## Minimum direct gap, ionisation energy, surface energy and mean nearest-neighbour distance for a set of films with (010) faces

The following table gives calculated values of minimum direct gap, ionisation energy, surface energy and mean nearest-neighbour distance for 15 films with (010) faces. All values were obtained with PBEsol in the unnamed plane-wave code.

| crystal | crystal structure | film | minimum direct gap (eV) | ionisation energy (eV) | surface energy (J/m²) | mean nearest-neighbour distance (Å) |
|---|---|---|---|---|---|---|
| CsCN(010) | Amm2 | 17.2 Å | 4.542 | 5.7 | 0.13 | 1.8555 |
| Cs2CuAuO2(010) | C2/m | 11.6 Å | 0.907 | 2.4 | 0.21 | 2.1990 |
| Zn2CdHg2Te5(010) | Imm2 | 8.9 Å | 0.939 | 5.0 | 0.23 | 2.6793 |
| TlAgSe(010) | Pnma | 9.2 Å | 1.113 | 4.9 | 0.33 | 2.7248 |
| ZnGaAgSe3(010) | Cm | 6.0 Å | 1.464 | 5.6 | 0.35 | 2.4039 |
| Nb2O5(010) | Pmmn | 19.3 Å | 1.839 | 5.8 | 0.72 | 1.8613 |
| ZrTiPb2O6(010) | Amm2 | 12.0 Å | 2.397 | 5.5 | 0.82 | 2.0284 |
| AlGaInP3(010) | Imm2 | 5.9 Å | 0.737 | 5.3 | 0.90 | 2.3885 |
| Al2In2PN3(010) | Cm | 3.5 Å | 2.179 | 5.8 | 0.91 | 1.9179 |
| PbO2(010) | Pbcn | 5.9 Å | 0.565 | 7.4 | 0.97 | 2.1132 |
| Si2CN4(010) | P2_1/m | 5.5 Å | 2.398 | 6.0 | 1.04 | 1.4855 |
| MgZnCdO3(010) | Cm | 6.6 Å | 1.525 | 5.7 | 1.04 | 1.9399 |
| MgZnO2(010) | Pmc2_1 | 22.4 Å | 1.613 | 5.2 | 1.31 | 1.9487 |
| In2O3(010) | Pbcn | 8.3 Å | 0.415 | 6.4 | 1.42 | 2.1044 |
| SiO2(010) | Pna2_1 | 14.1 Å | 3.847 | 8.0 | 2.02 | 1.6011 |

- Crystals with a larger mean nearest-neighbour distance tend, on the whole, to have a smaller minimum direct gap.
- TlAgSe(010) departs from this trend. Its mean nearest-neighbour distance is larger than that of In2O3(010) (2.7248 Å against 2.1044 Å), yet its minimum direct gap is larger (1.113 eV against 0.415 eV).
- A similar exception is presented by Zn2CdHg2Te5(010) and PbO2(010). Of the two, Zn2CdHg2Te5(010) has the larger mean nearest-neighbour distance (2.6793 Å and 2.1132 Å, respectively), while its minimum direct gap of 0.939 eV is nonetheless larger than the value of 0.565 eV obtained for PbO2(010).
- The 3 crystals that contain nitrogen have a mean minimum direct gap of 3.040 eV, compared with 1.447 eV for the remainder.